### Computed minimum direct gap, density and volume per atom for a set of crystals that contain oxygen

For 12 crystals that contain oxygen we collect here the minimum direct gap, density and volume per atom, obtained from calculations with PBEsol in VASP. It should be kept in mind that the mean atomic mass follows from the formula alone and is not a computed result.

\begin{tabular}{lrrrrr}
\hline
crystal & structure & minimum direct gap (eV) & density (g/cm³) & volume per atom (Å³) & mean atomic mass (u) \\
\hline
TiNbSbO6 & P-1 & 2.294 & 5.442 & 12.2 & 39.84 \\
BiPO4 & I4\_1/amd & 4.616 & 6.446 & 13.1 & 50.66 \\
Mg4Sb2O & I4/mmm & 0.822 & 4.430 & 19.1 & 50.96 \\
PbZrO3 & I4/mcm & 2.210 & 8.247 & 14.0 & 69.28 \\
CuBiSeO & P4/nmm & 0.391 & 9.034 & 16.9 & 91.87 \\
Mg2Sn3O8 & C2/m & 2.533 & 5.439 & 12.5 & 40.98 \\
Cu3AgO2 & Cmce & 0.463 & 6.610 & 13.8 & 55.08 \\
Na3BiO4 & Cmmm & 0.889 & 5.432 & 13.1 & 42.74 \\
Hf4Cd3SnO12 & Im-3 & 3.522 & 8.929 & 12.7 & 68.09 \\
HfGe2SnO6 & P4/mmm & 1.645 & 6.822 & 13.1 & 53.85 \\
Al3InO6 & R32 & 3.703 & 5.075 & 9.5 & 29.18 \\
MgGeO2 & Cmc2\_1 & 2.364 & 4.524 & 11.8 & 32.23 \\
\hline
\end{tabular}

There is a general tendency for the volume per atom to be smaller where the minimum direct gap is larger. Compare BiPO4 with TiNbSbO6. Although BiPO4 has the larger minimum direct gap (4.616 eV versus 2.294 eV), its volume per atom of 13.1 Å³ is larger than that of TiNbSbO6, which is 12.2 Å³. The minimum direct gap spans a range from 0.391 eV for CuBiSeO to 4.616 eV for BiPO4.